My calculations with revTPSS in VASP gave the density of states near the Fermi level, distance to the site's neighbours and change in volume per atom of the 9 point defects in crystals that contain tungsten shown in the table.

| crystal | crystal structure | defect | DOS within 0.4 eV of the Fermi level (states/eV per atom) | mean distance to neighbours (Å) | change in volume (%) |
|---|---|---|---|---|---|
| TaWMo2Si8 | Pmmm | 12.5% In | 0.30 | 2.769 | 5.6 |
| W2Si3Ge | I4_1md | Sn-doped, cell of 24 atoms | 0.17 | 2.723 | 2.7 |
| WSiGe | I4mm | 20% Ta | 0.24 | 2.678 | 1.4 |
| WP | I4_1md | Se-doped, cell of 36 atoms | 0.51 | 2.526 | 0.8 |
| W2MoC3 | P-6m2 | 16.7% P | 0.22 | 2.415 | 5.8 |
| ZrWC | P3m1 | Hf-doped, cell of 27 atoms | 0.54 | 2.255 | -0.3 |
| TiWN | Cm | 16.7% Zr | 0.40 | 2.178 | 2.3 |
| W3MoB8 | P3m1 | 12.5% O | 0.31 | 2.096 | 12.3 |
| RuWN | P4/nmm | 12.5% C | 0.61 | 2.055 | 0.7 |

The change in volume per atom ranges from -0.3 % for Hf-doped ZrWC to 12.3 % for W3MoB8 with 12.5% O. In general I found that a higher density of states near the Fermi level goes together with a smaller change in volume per atom, but not in every case. An example that breaks the pattern is W3MoB8 with 12.5% O compared with Sn-doped W2Si3Ge. Its density of states near the Fermi level (0.31 states/eV per atom) is higher than that of Sn-doped W2Si3Ge (0.17 states/eV per atom), and still its change in volume per atom (12.3 %) is larger than the 2.7 % of Sn-doped W2Si3Ge. I split the table into the 3 crystals that contain molybdenum and the rest. The first group has a mean change in volume per atom of 7.9 %, the second one of 1.3 %.